Crystals that contain iodine: bulk modulus and maximum zone-centre phonon frequency without LO shift

This table gives calculated values of the bulk modulus and maximum zone-centre phonon frequency without LO shift for 15 crystals that contain iodine, with every calculation done in SevenNet at the SevenNet-0 level.

```
crystal	structure	bulk modulus (GPa)	max. phonon at Γ, no LO shift (cm⁻¹)
CsCdI3	cubic perovskite	20.4	80.5
K2IBr	P4/mmm	14.9	125.0
RbNa2BiI6	Fm-3m	20.9	128.0
KBaI2Br	P4/mmm	24.0	145.7
Na3I2Cl	P-3m1	17.1	166.6
Cd2AsI	P3m1	17.5	195.9
BaPbI2F2	R-3m	23.8	215.5
Cu2ICl	P3m1	47.3	226.1
FeAsI	Pmn2_1	117.4	276.5
K6IBrO2	P4/mmm	19.8	300.1
Sr2I2O	Cmmm	28.8	331.8
Bi4SbIO4	C2/m	32.9	360.0
FePI	Pmn2_1	87.3	362.6
Na6IBrO2	P4/mmm	35.8	365.2
Bi4AsIO4	C2/m	40.8	384.0
```

The two ends of the range of maximum zone-centre phonon frequency without LO shift are Bi4AsIO4, with the highest maximum zone-centre phonon frequency without LO shift of 384.0 cm⁻¹, and CsCdI3, with the lowest maximum zone-centre phonon frequency without LO shift of 80.5 cm⁻¹. Crystals with a higher bulk modulus tend to have a higher maximum zone-centre phonon frequency without LO shift as well, although this is a general tendency and not a strict rule. One exception can be seen when comparing KBaI2Br with K6IBrO2. Although KBaI2Br has the higher bulk modulus (24.0 GPa against 19.8 GPa), its maximum zone-centre phonon frequency without LO shift of 145.7 cm⁻¹ is lower than that of K6IBrO2, which is 300.1 cm⁻¹. This is not the only exception, as the values for FeAsI and Na6IBrO2 show too: at 117.4 GPa, the bulk modulus of FeAsI is higher than the 35.8 GPa of Na6IBrO2, but the maximum zone-centre phonon frequency without LO shift of FeAsI, 276.5 cm⁻¹, is lower than the 365.2 cm⁻¹ of Na6IBrO2. If the table is split into the 5 crystals that contain oxygen and the others, the mean maximum zone-centre phonon frequency without LO shift is 348.2 cm⁻¹ for the first group and 192.2 cm⁻¹ for the second.